# Table of band gap and density for crystals that contain sodium

For 16 crystals that contain sodium, the band gap and density were calculated with PBE using GPAW, and the results are collected below.

```
crystal,band gap (eV),density (g/cm³)
NaTiO3 (P4mm),0.0,2.892
NaLi2Ga3Se3S3 (P31m),0.9,4.171
KNaGeAs2 (C2),0.7,3.239
Na2CuSbI6 (P4/m),0.0,4.362
NaBr (P6_3/mmc),4.0,2.565
NaIn (C2/m),0.0,4.130
NaGaCd2 (F-43m),0.0,5.897
Na2SnPbO4 (P-6m2),0.0,5.460
KNa3H4 (Pm-3m),3.0,1.408
Na2O (P6_3/mmc),1.6,2.505
NaBiI2F2 (P4mm),1.5,5.338
KNaGeF6 (F-43m),5.7,2.904
K3NaSe2 (P-4m2),2.0,2.316
KNaO (half-Heusler),1.7,2.286
NaGe3P3 (Pmc2_1),1.1,3.373
Cs2Na2PBr (P4mm),0.4,3.173
```

A higher density mostly goes with a smaller band gap, though not in every case. NaBiI2F2 runs against this trend: its density is higher than that of NaTiO3 (5.338 g/cm³ against 2.892 g/cm³), yet its band gap is larger (1.5 eV against 0.0 eV).

KNaGeF6 and KNaO likewise deviate from the trend. With 2.904 g/cm³, the density of KNaGeF6 is higher than the 2.286 g/cm³ of KNaO, but the band gap of KNaGeF6 is larger: 5.7 eV against 1.7 eV. NaGaCd2 has the highest density (5.897 g/cm³) and KNa3H4 the lowest density (1.408 g/cm³). PBE typically overestimates volumes by a small amount, so the densities are slightly underestimated. The calculations say nothing about whether every one of these crystals can be made. Some are purely hypothetical.